# Computed elastic constant C33, elastic constant C44 and bulk modulus of crystals of space group P-6m2 that contain phosphorus

Calculations with PET-OMat-S in UPET supplied the elastic constant C33, elastic constant C44 and bulk modulus shown for the 9 crystals of space group P-6m2 that contain phosphorus in this table.

| crystal | C33 (GPa) | C44 (GPa) | bulk modulus (GPa) |
|---|---|---|---|
| Cr2AsP | 181.89 | 118.1 | 59 |
| Cs2HfPCl | 46.25 | 4.3 | 27 |
| Cs6AsP | 22.84 | 3.4 | 9 |
| Sr3BiP | 53.60 | 8.6 | 25 |
| TaNb2P3 | 439.09 | 180.9 | 190 |
| AlCo6P4 | 281.83 | 65.3 | 206 |
| Cs2SnPCl | 40.32 | 3.4 | 18 |
| La2ZnP2Te | 82.70 | 0.5 | 46 |
| Ca2AgAuP2 | 81.53 | 27.7 | 68 |

The highest bulk modulus in the set belongs to AlCo6P4 (206 GPa), and the lowest belongs to Cs6AsP (9 GPa). Sorting the table by bulk modulus shows the elastic constant C33 changing in the same direction in most cases, if not in all. Not every pair follows it, however. For Cs2HfPCl the bulk modulus is 27 GPa and for Sr3BiP it is 25 GPa, so Cs2HfPCl has the higher bulk modulus, but its elastic constant C33 of 46.25 GPa is lower than the 53.60 GPa found for Sr3BiP.